**Crystals that contain oxygen and their band gap, density and mean nearest-neighbour distance**

Listed here are 9 crystals that contain oxygen together with their band gap, density and mean nearest-neighbour distance. The calculations used PBEsol as implemented in Quantum ESPRESSO.

| crystal | band gap (eV) | density (g/cm³) | mean nearest-neighbour distance (Å) |
|---|---|---|---|
| BaZrNbPbO6 (I4/mmm) | 0.0 | 7.5 | 2.20 |
| CdSnSeO2 (P4/mmm) | 0.0 | 6.5 | 2.30 |
| Zn2Cd2SO3 (P4/mmm) | 0.0 | 6.8 | 2.19 |
| InCuSnO4 (Pmc2_1) | 0.0 | 7.2 | 2.10 |
| Hf2TiNbO8 (I-42m) | 0.2 | 8.2 | 1.97 |
| Al5CuO8 (Pmna) | 0.3 | 4.2 | 1.85 |
| CsAuO2 (Cmcm) | 1.6 | 6.3 | 2.23 |
| HfTiO4 (C2) | 2.5 | 6.3 | 1.93 |
| Mg2Ge3O8 (C2/m) | 3.3 | 4.8 | 1.90 |

Crystals with a larger band gap mostly have a lower density. Compare Hf2TiNbO8 with CdSnSeO2. Hf2TiNbO8 has the larger band gap, 0.2 eV against 0.0 eV, and still its density of 8.2 g/cm³ is higher than the 6.5 g/cm³ of CdSnSeO2.